Table: lattice parameter b and lattice parameter a for crystals of space group Imma that contain cadmium

The table below gives the lattice parameter b and lattice parameter a of 6 crystals of space group Imma that contain cadmium, all calculated with PET-OMat-S in UPET 0.3.1.

| crystal | b (Å) | a (Å) |
|---|---|---|
| GaInCdO4 | 6.500 | 6.287 |
| CdPb3Te4 | 6.511 | 6.512 |
| CrAlCdS4 | 7.336 | 7.275 |
| AlInCdO4 | 6.431 | 6.096 |
| Cd2SnO4 | 6.570 | 6.547 |
| HfZnCd | 5.539 | 5.380 |

Every crystal has the same place in the order by lattice parameter a as in the order by lattice parameter b. The lattice parameter b is largest for CrAlCdS4 (7.336 Å) and smallest for HfZnCd (5.539 Å).